Below are calculated maximum atomic spin moment and formation energy for 9 crystals that contain ruthenium. The method throughout is PBEsol, and the code is VASP 6.6.1. The mean atomic mass column is taken from the formula, not from any of the runs.

```
crystal	structure	max. spin moment of an atom (μB)	formation energy (eV/atom)	mean atomic mass (u)
Ba3ZrRu2O9	P4/mmm	1.27	-2.40	57
Sr4RuSbO8	C2/m	0.36	-2.30	50
Sr2CaRuO6	I4/m	1.24	-2.29	41
Sr3Ru2SnO9	P4/mmm	1.34	-2.01	49
Ba2RuBiO6	Fm-3m	1.96	-1.93	68
AlRu3	Fm-3m	0.87	-0.01	83
Ni2Rh3Ru	C2/m	0.17	0.08	88
CoRhRu	P3m1	1.33	0.12	88
FeRu7	Fm-3m	1.57	0.14	95
```

Where the mean atomic mass is higher, the formation energy is usually higher too. For Ba3ZrRu2O9 and Sr2CaRuO6 the rule breaks down. The mean atomic mass is 57 u for Ba3ZrRu2O9 and 41 u for Sr2CaRuO6, while the formation energy is −2.40 eV/atom for Ba3ZrRu2O9 and −2.29 eV/atom for Sr2CaRuO6, so the formation energy of Ba3ZrRu2O9 is lower. Averaged over the 5 crystals that contain oxygen, the formation energy is −2.19 eV/atom, compared with 0.08 eV/atom for the remaining ones. The formation energy ranges from −2.40 eV/atom for Ba3ZrRu2O9 up to 0.14 eV/atom for FeRu7.